### Point defects in crystals that contain vanadium: change in volume per atom and distance to the site's neighbours

The following table gathers 15 point defects in crystals that contain vanadium. For each of them, the change in volume per atom and distance to the site's neighbours were obtained by calculation with PET-MAD-S 1.6 in UPET.

| crystal | crystal structure | defect | change in volume (%) | mean distance to neighbours (Å) |
|---|---|---|---|---|
| ZrV2 | cubic Laves | Mo-doped, cell of 24 atoms | -2.3 | 3.00 |
| Ta5VC6 | P-3m1 | 20% W | -1.2 | 2.19 |
| TaV2 | cubic Laves | Mo-doped, cell of 24 atoms | -1.0 | 2.95 |
| TaVN2 | P-6 | 11.1% Nb | 0.0 | 2.17 |
| TaVC2 | P4/mmm | O-doped, cell of 32 atoms | 0.2 | 2.29 |
| Nb4V2C3 | C2/m | 25% W | 0.4 | 2.11 |
| V2CN | P4/mmm | B-doped, cell of 32 atoms | 0.5 | 2.08 |
| VW | Cmmm | 12.5% Ti | 1.1 | 2.72 |
| VSiC2 | P3m1 | Ga-doped, cell of 32 atoms | 1.1 | 2.00 |
| VC | rock salt | Mo-doped, cell of 32 atoms | 1.3 | 2.12 |
| V | bcc | Pb-doped, cell of 54 atoms | 1.5 | 2.76 |
| VN | WC type | 25% C | 1.5 | 2.07 |
| VWN2 | Pmm2 | 12.5% Sn | 2.0 | 2.30 |
| HfTiVN3 | P-3m1 | 25% Zr | 2.2 | 2.26 |
| NbVCN | R3m | 14.3% Sb | 3.3 | 2.20 |

If one sorts the table by change in volume per atom, the distance to the site's neighbours shows no clear pattern along the list.